The table lists the densities of states near the Fermi level of 17 crystals that contain thallium, calculated with r2SCAN in GPAW. Unlike the other columns, the mean atomic mass was fixed by the formula alone.

```
crystal                DOS within 0.2 eV of the Fermi level (states/eV per atom)  mean atomic mass (u)
ZrTl (P4/nmm)                                                              1.038                   148
ScTlGe (half-Heusler)                                                      0.804                   107
TlAg2Se2 (I4/mmm)                                                          0.696                   116
Tl2MoCl6 (Fm-3m)                                                           0.624                    80
TlSe (rock salt)                                                           0.541                   142
CaTl (CsCl type)                                                           0.448                   122
Ca2LiTl (Heusler)                                                          0.432                    73
GaTlTeSe (P4mm)                                                            0.362                   120
Cr2TlBiO6 (Pmm2)                                                           0.329                    61
TlSe (NiAs type)                                                           0.326                   142
Cs2TlAuI6 (P4/mmm)                                                         0.300                   143
Zr2TlC (P6_3/mmc)                                                          0.269                   100
TlW2BiO6 (Pmm2)                                                            0.261                    88
GaTlTeS (Fmmm)                                                             0.197                   108
Rb2GaTlCl6 (P4/mmm)                                                        0.158                    66
HfTlIrRu (F-43m)                                                           0.152                   169
Rb2AlTlCl6 (P4/mmm)                                                        0.074                    61
```

No clear relation between mean atomic mass and density of states near the Fermi level showed up in this table. Of all entries, the density of states near the Fermi level was highest for ZrTl (1.038 states/eV per atom) and lowest for Rb2AlTlCl6 (0.074 states/eV per atom).